### Table of elastic constant C12, density and Young's modulus for crystals that contain nickel

Calculations with MACE-MPA-0 in MACE 0.3.16 gave the elastic constant C12, density and Young's modulus of 9 crystals that contain nickel. The table shows the results.

| crystal | structure | C12 (GPa) | density (g/cm³) | Young's modulus (GPa) |
|---|---|---|---|---|
| SmFeNiSn2 | I-4m2 | 54.8 | 8.1 | 35.60 |
| La2CoNiSe6 | R-3 | 76.1 | 6.7 | 49.29 |
| Hf2NiIr | P4/mmm | 146.6 | 14.9 | 81.87 |
| Ni3Pd3Sb2 | I-4m2 | 111.8 | 10.3 | 117.57 |
| NiCu2Ag | R3m | 100.4 | 9.1 | 120.02 |
| FeNi4Pd | P-3m1 | 141.7 | 9.1 | 207.91 |
| Fe2Co3Ni3 | P4mm | 148.2 | 8.6 | 209.83 |
| TaNi3CuW | R3m | 175.8 | 13.2 | 279.45 |
| Co3Ni3PtW | P-4m2 | 171.6 | 12.7 | 286.15 |

Of all crystals here, TaNi3CuW has the highest elastic constant C12, with 175.8 GPa. At the other end is SmFeNiSn2, with 54.8 GPa. The Young's modulus and the elastic constant C12 tend to rise together. A higher Young's modulus usually goes with a higher elastic constant C12. NiCu2Ag and Hf2NiIr go against this trend. NiCu2Ag has the higher Young's modulus of the two, 120.02 GPa against 81.87 GPa. Yet its elastic constant C12 is lower: 100.4 GPa against 146.6 GPa.